This report covers 10 crystals that contain antimony. Their formation energy, Poisson's ratio and Young's modulus were obtained from MACE-MPA-0 calculations carried out in MACE 0.3.16 and are given in the following table.

| crystal | structure | formation energy (eV/atom) | Poisson's ratio | Young's modulus (GPa) |
|---|---|---|---|---|
| ZnCdSn2Sb4 | Ama2 | -0.0236 | 0.379 | 28.22 |
| SrCd2Sb2 | P-3m1 | -0.5210 | 0.334 | 38.92 |
| ScGaInSb3 | I4mm | -0.2632 | 0.288 | 56.92 |
| MnNi2Sb | Heusler | -0.1399 | 0.404 | 75.94 |
| BaNbSbO6 | P312 | -2.4794 | 0.303 | 92.90 |
| PaSb2 | P4/nmm | -0.5341 | 0.296 | 99.68 |
| Ni2SbAs | P-6m2 | -0.2519 | 0.316 | 129.87 |
| WMoSb2P2 | Cm | -0.0642 | 0.303 | 145.35 |
| KSrNbSbO6 | F-43m | -2.3319 | 0.239 | 153.65 |
| Pt4SbP7 | R3 | -0.5762 | 0.275 | 232.17 |

Among all entries, the Poisson's ratio is highest for MnNi2Sb, with 0.404, and lowest for KSrNbSbO6, with 0.239. The table shows a tendency for the Young's modulus to decrease as the Poisson's ratio increases, though not without exceptions. This does not hold for Ni2SbAs and ScGaInSb3. The Poisson's ratio is 0.316 for Ni2SbAs and 0.288 for ScGaInSb3, while the Young's modulus is 129.87 GPa and 56.92 GPa, so the Young's modulus of Ni2SbAs is higher. Likewise, MnNi2Sb has a higher Poisson's ratio than SrCd2Sb2 (0.404 and 0.334, respectively), while the Young's modulus of MnNi2Sb, 75.94 GPa, is higher than the value of 38.92 GPa found for SrCd2Sb2.